Calculated density, mean nearest-neighbour distance and lattice parameter c for a set of crystals of space group Pm that contain selenium

The table below collects the density, mean nearest-neighbour distance and lattice parameter c of 8 crystals of space group Pm that contain selenium, all of which were calculated at the PW91 level with SIESTA 5.4.2.

```
crystal,density (g/cm³),mean nearest-neighbour distance (Å),c (Å)
ZnHgSeSO8,5.420,1.710,4.9387
ZnHgSe2O8,5.658,1.792,5.0362
Li2Sb2SeS3,3.915,2.598,5.7101
LiSbSeS,4.210,2.632,5.8337
Li2Sb2Se3S,4.508,2.670,5.9151
Pt2Te3Se,9.294,2.678,6.9737
Hf2Te3Se,7.212,2.800,7.0010
Sn2Te3Se,5.843,2.914,7.6178
```

Of the crystals in the table, Sn2Te3Se has the largest lattice parameter c, at 7.6178 Å, while ZnHgSeSO8 has the smallest, at 4.9387 Å. Every crystal occupies the same position in the ranking by mean nearest-neighbour distance as in the ranking by lattice parameter c. A mean lattice parameter c of 7.1975 Å is found for the 3 crystals that contain tellurium, whereas the others reach an average of 5.4868 Å. Volumes calculated with PW91 are usually slightly larger than measured, so the resulting densities tend to be slightly too low.